For 11 point defects in crystals that contain nickel, the distance to the site's neighbours and change in volume per atom given here were obtained from calculations with r2SCAN, performed in VASP.

```
crystal    crystal structure                      defect  mean distance to neighbours (Å)  change in volume (%)
ThInNi                 P-62m                    16.7% Pt                           3.0099                 1.646
HfNi2Sb             P6_3/mmc                      25% Nb                           2.8844                -1.057
Al4Ni3Pt                Cmmm  Pb-doped, cell of 32 atoms                           2.8422                 3.254
Al2Ni              CdI2 type                    5.56% Cd                           2.6210                 1.924
NiPt3Si4              P2_1/m                    12.5% Cu                           2.5641                -0.826
Zr3Ni3Sb4              I-43d                    12.5% Sn                           2.5322                 0.322
NiRuSi2               Pmn2_1                      25% Al                           2.5157                 2.024
NiSi2               fluorite  Al-doped, cell of 24 atoms                           2.3712                -0.140
CoNiSi4                 Pmmn  Cu-doped, cell of 24 atoms                           2.3687                 1.446
NiF2                  rutile  Cu-doped, cell of 24 atoms                           2.0261                -0.031
Zn2Ni3O8              P6_3mc   N-doped, cell of 26 atoms                           1.8339                 0.221
```

In the present set, the distance to the site's neighbours offers no clear indication of the change in volume per atom. HfNi2Sb with 25% Nb and Pb-doped Al4Ni3Pt have nearly the same distance to the site's neighbours, 2.8844 Å and 2.8422 Å, yet their changes in volume per atom differ clearly, at -1.057 % and 3.254 %. The largest change in volume per atom in the table belongs to Pb-doped Al4Ni3Pt, with 3.254 %. The smallest change in volume per atom is that of HfNi2Sb with 25% Nb, with -1.057 %.